For 6 crystals that contain nitrogen, the table gives the volume per atom, formation energy and density of states near the Fermi level as obtained from SCAN calculations carried out with VASP. Unlike the other columns, the mean atomic mass needs no calculation. It is fixed by the formula alone.

| crystal | structure | volume per atom (Å³) | mean atomic mass (u) | formation energy (eV/atom) | DOS within 0.2 eV of the Fermi level (states/eV per atom) |
|---|---|---|---|---|---|
| NiN | zinc blende | 9.8 | 36 | 0.356 | 0.87 |
| MoN | WC type | 10.1 | 55 | -0.403 | 0.52 |
| W3Mo2N5 | P-6m2 | 10.1 | 81 | -0.228 | 0.56 |
| Hf2TiRuN4 | Pmmm | 10.6 | 70 | -1.377 | 0.46 |
| HfN | NiAs type | 11.4 | 96 | -1.947 | 0.24 |
| ZrHfN2 | P4/mmm | 11.7 | 74 | -1.977 | 0.29 |

The volume per atom ranges from 9.8 Å³ for NiN to 11.7 Å³ for ZrHfN2. There is a general tendency in the table for the volume per atom to be smaller when the formation energy is higher. If we separate the 3 crystals that contain hafnium from the others, their mean volume per atom is 11.2 Å³ against 10.0 Å³.